All values of formation energy and minimum direct gap in this table come from LDA calculations performed with SIESTA on 17 crystals that contain niobium.

```
crystal     structure  formation energy (eV/atom)  minimum direct gap (eV)
Nb2O5          I4/mmm                       −2.82                    0.845
Rb2TaNbO6       Fm-3m                       −2.99                    1.619
K2TaNbO6        Fm-3m                       −3.16                    1.679
NaNb2AgO6          R3                       −2.63                    1.717
K2TaNbO6       P4/mmm                       −3.09                    1.880
Na2TaNbO6      P4/mmm                       −2.97                    1.903
Li2MgNb2O7     I4/mmm                       −2.81                    1.962
ScNbPb2O6        Pmm2                       −2.70                    2.183
Na3TaNb2O9       Amm2                       −2.95                    2.318
Na2TaNbO6         R-3                       −3.06                    2.322
KNbO3            Amm2                       −3.00                    2.365
Nb2O5            Pbam                       −2.92                    2.413
NaNbO3           Amm2                       −2.89                    2.685
Li3TaNb2O9         Cm                       −2.92                    3.057
NbInO4           P2/c                       −2.63                    3.311
Sr2NbInO6       Fm-3m                       −3.02                    3.703
LiNbO3            R-3                       −2.95                    3.846
```

No clear relation between the formation energy and the minimum direct gap is apparent in this table.